Table of change in volume per atom and gap between filled and empty levels for rhenium-doped crystals

The table below lists the change in volume per atom and gap between filled and empty levels of 10 rhenium-doped crystals, calculated with r2SCAN in the unnamed code.

| crystal | crystal structure | defect | change in volume (%) | gap between filled and empty levels (eV) |
|---|---|---|---|---|
| GaN | wurtzite | Re-doped, cell of 36 atoms | 1.2 | 0.0 |
| SiC | P6_3mc | Re-doped, cell of 32 atoms | 2.2 | 0.0 |
| ZnS | P6_3mc | Re-doped, cell of 48 atoms | 0.0 | 0.6 |
| Rb3Cr2Cl9 | P6_3/mmc | Re-doped, cell of 28 atoms | 0.2 | 0.5 |
| BaSi2 | Pnma | Re-doped, cell of 24 atoms | -1.0 | 0.0 |
| InAs | zinc blende | Re-doped, cell of 32 atoms | -1.3 | 0.0 |
| LiNbO3 | R3c | Re-doped, cell of 40 atoms | -0.7 | 0.1 |
| Cu2ZnSnSe4 | I-4 | Re-doped, cell of 40 atoms | -1.3 | 0.0 |
| SnS2 | Fd-3m | Re-doped, cell of 24 atoms | -1.1 | 0.5 |
| CdS | zinc blende | Re-doped, cell of 32 atoms | -0.7 | 0.0 |

Within this set, the gap between filled and empty levels does not follow the change in volume per atom in any recognizable way.